Bismuth-doped crystals that contain sulfur: distance to the site's neighbours and substitution energy

The table below lists distance to the site's neighbours and substitution energy for 6 bismuth-doped crystals that contain sulfur, all calculated with PBE+D3(BJ) in the unnamed plane-wave code.

| crystal | crystal structure | defect | mean distance to neighbours (Å) | substitution energy (eV) |
|---|---|---|---|---|
| W2SeS3 | C2/m | Bi-doped, cell of 24 atoms | 2.673 | 6.0 |
| Hf3TiSe3S5 | P3m1 | Bi-doped, cell of 48 atoms | 2.736 | 3.4 |
| W4Se5S3 | Cm | Bi-doped, cell of 24 atoms | 2.870 | 3.1 |
| WSeS | C2/m | Bi-doped, cell of 24 atoms | 2.874 | 2.4 |
| TiSn2Se3S3 | P3m1 | Bi-doped, cell of 36 atoms | 2.751 | 1.2 |
| InSbTe2S | R3m | Bi-doped, cell of 35 atoms | 3.121 | 0.9 |

The substitution energy of Bi-doped W2SeS3 is highest in the table at 6.0 eV, while that of Bi-doped InSbTe2S is lowest at 0.9 eV. In most cases the crystal with the larger distance to the site's neighbours has the lower substitution energy. Compare Bi-doped W4Se5S3 with Bi-doped TiSn2Se3S3: distance to the site's neighbours is 2.870 Å and 2.751 Å, substitution energy is 3.1 eV and 1.2 eV. So Bi-doped W4Se5S3 has the larger distance to the site's neighbours but the higher substitution energy. We treat the defects as neutral and give their energies for exchange of atoms with the pure elements.